**The density of states near the Fermi level, mean nearest-neighbour distance and surface energy of films that contain iridium compared**

In the table that follows, each of 13 films that contain iridium is listed with its density of states near the Fermi level, mean nearest-neighbour distance and surface energy, as calculated in GPAW with PBE.

| crystal | crystal structure | film | DOS within 0.2 eV of the Fermi level (states/eV per atom) | mean nearest-neighbour distance (Å) | surface energy (J/m²) |
|---|---|---|---|---|---|
| YIrC2(010) | Amm2 | 11.6 Å | 0.182 | 1.850 | 1.971 |
| Ir2B3(100) | C2/m | 15.7 Å | 0.266 | 1.979 | 1.255 |
| Ir2P(111) | antifluorite | 9.7 Å | 0.337 | 2.396 | 1.817 |
| Al4CuIr(100) | I422 | 9.1 Å | 0.386 | 2.491 | 1.439 |
| PtIrGe2(010) | Pmc2_1 | 6.3 Å | 0.409 | 2.440 | 1.636 |
| IrTe2(10-10) | CdI2 type | 10.2 Å | 0.528 | 2.603 | 0.683 |
| TiIrSi2(010) | Pmc2_1 | 14.0 Å | 0.642 | 2.415 | 1.524 |
| TaIrSi(010) | Pnma | 5.7 Å | 0.671 | 2.453 | 2.794 |
| ZnRhIrGe(110) | F-43m | 4.3 Å | 0.674 | 2.584 | 1.294 |
| Co2Ir(001) | C2/c | 10.4 Å | 1.304 | 2.525 | 2.188 |
| NiIrRu2Ge2(001) | P-4m2 | 6.2 Å | 1.419 | 2.617 | 1.402 |
| IrRu(11-20) | WC type | 8.2 Å | 1.570 | 2.595 | 3.217 |
| PdIr(110) | P4/mmm | 5.8 Å | 1.702 | 2.685 | 2.103 |

As a rule, though not without exceptions, a larger mean nearest-neighbour distance goes together with a higher density of states near the Fermi level in this table. Al4CuIr(100) and TiIrSi2(010) go against this tendency. Al4CuIr(100) has the larger mean nearest-neighbour distance (2.491 Å against 2.415 Å), yet its density of states near the Fermi level is lower: 0.386 states/eV per atom against 0.642 states/eV per atom. Of all the crystals in the table, PdIr(110) has the highest density of states near the Fermi level, 1.702 states/eV per atom, and YIrC2(010) the lowest, 0.182 states/eV per atom. Although the mean nearest-neighbour distance of IrTe2(10-10) (2.603 Å) is close to that of IrRu(11-20) (2.595 Å), the two crystals differ clearly in density of states near the Fermi level, with 0.528 states/eV per atom and 1.570 states/eV per atom.